**Results for crystals of space group P4/mmm: elastic constant C13 and minimum optical phonon frequency**

We consider 6 crystals of space group P4/mmm. Their elastic constant C13 and minimum optical phonon frequency were computed in UPET 0.3.1 at the PET-MAD-S 1.6 level and are listed below.

```
crystal,C13 (GPa),min. optical phonon at Γ (cm⁻¹)
Sr6SiSN2,25.2,-64.3
CrWO6,53.5,-599.0
TiTaAl2,101.4,129.0
RbMg2TlF6,43.3,65.9
CuGePF,58.5,-199.9
BaSrH4,15.6,108.0
```

The minimum optical phonon frequency spans a range from -599.0 cm⁻¹ for CrWO6 to 129.0 cm⁻¹ for TiTaAl2. The table gives no sign of a clear link between the minimum optical phonon frequency and the elastic constant C13.

In the table, a negative phonon frequency stands for an imaginary frequency. An imaginary frequency means that the structure is not stable in this form.